The table holds 9 crystals of space group Pmm2 that contain arsenic. It lists their volume per atom and density. SIESTA was used to compute these with PBE. The mean atomic mass is a property of the formula. The calculations do not produce it.

| crystal | volume per atom (Å³) | mean atomic mass (u) | density (g/cm³) |
|---|---|---|---|
| BaCaAsI | 47.05 | 94.8 | 3.3 |
| AlIn7As8 | 29.23 | 89.4 | 5.1 |
| RbCd3HgAs3 | 27.70 | 106.0 | 6.4 |
| Al2SbAs | 27.11 | 62.7 | 3.8 |
| RbCdHg3As3 | 26.86 | 128.1 | 7.9 |
| Al6Sb3As2P | 26.56 | 59.0 | 3.7 |
| Al6Sb3AsP2 | 26.02 | 55.3 | 3.5 |
| Pd3AsP | 18.77 | 85.0 | 7.5 |
| Ga4AsN3 | 14.41 | 49.5 | 5.7 |

Of all crystals here, BaCaAsI has the largest volume per atom. Its value is 47.05 Å³. The smallest volume per atom is that of Ga4AsN3, at 14.41 Å³. Crystals with a larger volume per atom mostly have a higher mean atomic mass as well. This is a tendency, not a strict rule. An exception: AlIn7As8 has a volume per atom of 29.23 Å³, above the 26.86 Å³ of RbCdHg3As3. Its mean atomic mass, 89.4 u, is lower than the 128.1 u of RbCdHg3As3. Compare also Al6Sb3As2P with Pd3AsP. The volume per atom is larger for Al6Sb3As2P, at 26.56 Å³ against 18.77 Å³. The mean atomic mass does not follow. For Al6Sb3As2P it is 59.0 u, and for Pd3AsP it is 85.0 u, so it is lower for Al6Sb3As2P. Al2SbAs and RbCdHg3As3 have nearly the same volume per atom, 27.11 Å³ and 26.86 Å³. Their mean atomic mass differs clearly, 62.7 u against 128.1 u.